## Crystals of space group Im-3m: formation energy, volume per atom and density

Listed: formation energy, volume per atom and density of 10 crystals of space group Im-3m, computed with PBEsol in VASP 6.6.1.

| crystal | formation energy (eV/atom) | volume per atom (Å³) | density (g/cm³) |
|---|---|---|---|
| Cs4I3Cl | −1.75 | 43.511 | 4.52 |
| Cs4CaPb3Br12 | −1.58 | 39.502 | 4.52 |
| Cs3RbCl4 | −1.98 | 32.814 | 3.96 |
| Y4Cd3Hg | −0.44 | 24.933 | 7.44 |
| Y4In3Cu | −0.43 | 24.451 | 6.48 |
| Pd3Sn7 | −0.33 | 22.115 | 8.64 |
| Mo3Sb7 | −0.06 | 21.707 | 8.72 |
| Li3LaAg4 | −0.04 | 19.670 | 6.24 |
| Ta3NbAl12 | −0.18 | 15.635 | 6.37 |
| Hf4Co7Ge6 | −0.67 | 13.635 | 11.19 |

The volume per atom ranges from 13.635 Å³ for Hf4Co7Ge6 to 43.511 Å³ for Cs4I3Cl. A higher formation energy mostly goes with a smaller volume per atom here. Compare Pd3Sn7 (formation energy −0.33 eV/atom, volume per atom 22.115 Å³) with Hf4Co7Ge6 (formation energy −0.67 eV/atom, volume per atom 13.635 Å³). Pd3Sn7 has the higher formation energy, yet the larger volume per atom. The mean volume per atom is 38.609 Å³ for the 3 crystals that contain caesium and 20.307 Å³ for all others.